**Lattice parameter c and density of states near the Fermi level of crystals of space group Cmmm**

The table lists the lattice parameter c and density of states near the Fermi level of 6 crystals of space group Cmmm. All values were calculated with vdW-DF-cx in VASP 6.6.1.

| crystal | c (Å) | DOS within 0.2 eV of the Fermi level (states/eV per atom) |
|---|---|---|
| CoRu | 4.24 | 1.64 |
| MnCo | 3.98 | 1.62 |
| FeCo | 3.95 | 0.93 |
| HfTiSe4 | 3.65 | 0.15 |
| AlWSe4 | 3.61 | 0.71 |
| AlWO4 | 2.83 | 0.20 |

Of all entries, CoRu has the highest density of states near the Fermi level (1.64 states/eV per atom). HfTiSe4 has the lowest (0.15 states/eV per atom). In general, a larger lattice parameter c goes with a higher density of states near the Fermi level, with some exceptions.

HfTiSe4 and AlWSe4 go against this tendency. The lattice parameter c of HfTiSe4 is larger (3.65 Å against 3.61 Å), yet its density of states near the Fermi level is lower (0.15 states/eV per atom against 0.71 states/eV per atom). The lattice parameter c of MnCo (3.98 Å) is close to that of FeCo (3.95 Å). The density of states near the Fermi level, however, is 1.62 states/eV per atom for MnCo and 0.93 states/eV per atom for FeCo. Averaged over the 3 crystals that contain cobalt, the density of states near the Fermi level is 1.40 states/eV per atom. The other crystals average 0.35 states/eV per atom.